The table lists 6 point defects in crystals that contain ruthenium. For each, it gives the distance to the site's neighbours and change in volume per atom. The values were calculated with GFN1-xTB in tblite.

| crystal | crystal structure | defect | mean distance to neighbours (Å) | change in volume (%) |
|---|---|---|---|---|
| RuO2 | rutile | 12.5% N | 1.87 | 0.848 |
| RhRu9 | P-6m2 | 2.78% Pd | 2.74 | 0.407 |
| TiRu3O8 | Cmmm | N-doped, cell of 24 atoms | 1.87 | 0.356 |
| Ru | hcp | Ga-doped, cell of 36 atoms | 2.79 | 0.483 |
| IrRu3O8 | R-3 | F-doped, cell of 24 atoms | 2.15 | 1.223 |
| Ru2O3 | C2/c | 4.17% F | 2.29 | 1.516 |

No clear pattern connected change in volume per atom with distance to the site's neighbours among these crystals.